## Electron affinity, ionisation energy and band gap of films that contain silicon

Collected here are 11 films that contain silicon together with their electron affinity, ionisation energy and band gap, as calculated in VASP 6.6.1 with r2SCAN.

| crystal | crystal structure | film | electron affinity (eV) | ionisation energy (eV) | band gap (eV) |
|---|---|---|---|---|---|
| Si3Ge(110) | Cmcm | 6.3 Å, H-capped | 3.36 | 4.98 | 1.6 |
| ZrSiC2(11-20) | R3m | 9.9 Å | 2.67 | 3.65 | 1.0 |
| SiGe(0001) | P-6m2 | 19.4 Å, H-capped | 3.64 | 4.41 | 0.8 |
| Si3H(111) | – | 9 Å, H-capped, H at the surface | 3.62 | 4.96 | 1.3 |
| La3SiI5(010) | P-1 | 8.7 Å | 3.30 | 3.97 | 0.7 |
| Ti2Pt2SiGe(11-20) | R3m | 10.4 Å | 4.13 | 4.34 | 0.2 |
| GeSiC2(100) | P-4m2 | 4.7 Å, H-capped | 1.98 | 5.06 | 3.1 |
| Si3Sn(100) | Pmn2_1 | 10.1 Å, H-capped | 3.55 | 4.76 | 1.2 |
| NaLiSiH6(110) | F-43m | 10.0 Å | 2.62 | 5.03 | 2.4 |
| SiC(110) | zinc blende | 12.3 Å, H-capped | 3.06 | 5.25 | 2.2 |
| Si2GeSnC2(010) | Cm | 6.9 Å | 4.54 | 4.90 | 0.4 |

Of the crystals in the table, SiC(110) has the highest ionisation energy, at 5.25 eV, while ZrSiC2(11-20) has the lowest, at 3.65 eV. On the whole, the ionisation energy is higher where the band gap is larger, although the rule is not strict. One exception is ZrSiC2(11-20), which has a larger band gap than Si2GeSnC2(010) (1.0 eV against 0.4 eV) but a lower ionisation energy (3.65 eV against 4.90 eV).